### Computed ionisation energy, band gap and electron affinity for sheets that contain zirconium

For 7 sheets that contain zirconium, the table gives the ionisation energy, band gap and electron affinity as obtained from HSEsol calculations carried out with VASP. The geometries entering these calculations come from an earlier relaxation with PBE+D3(BJ).

```
crystal                     form  ionisation energy (eV)  band gap (eV)  electron affinity (eV)
ZrNCl               single layer                   7.398            2.9                     4.5
ZrHfSe4                 2 layers                   5.998            0.9                     5.1
ZrHfS4              single layer                   6.961            1.8                     5.1
ZrSe2                   2 layers                   6.020            0.9                     5.1
ZrS2       turned 180°, S over S                   6.958            1.7                     5.3
ZrTiN2Cl2           single layer                   7.414            2.1                     5.3
ZrSnS4              single layer                   7.193            1.0                     6.2
```

As a rule, though not always, a crystal with a larger band gap also has a higher ionisation energy. ZrNCl and ZrTiN2Cl2 go against this trend. ZrNCl has the larger band gap of the two (2.9 eV against 2.1 eV), yet its ionisation energy, 7.398 eV, is lower than that of ZrTiN2Cl2, 7.414 eV.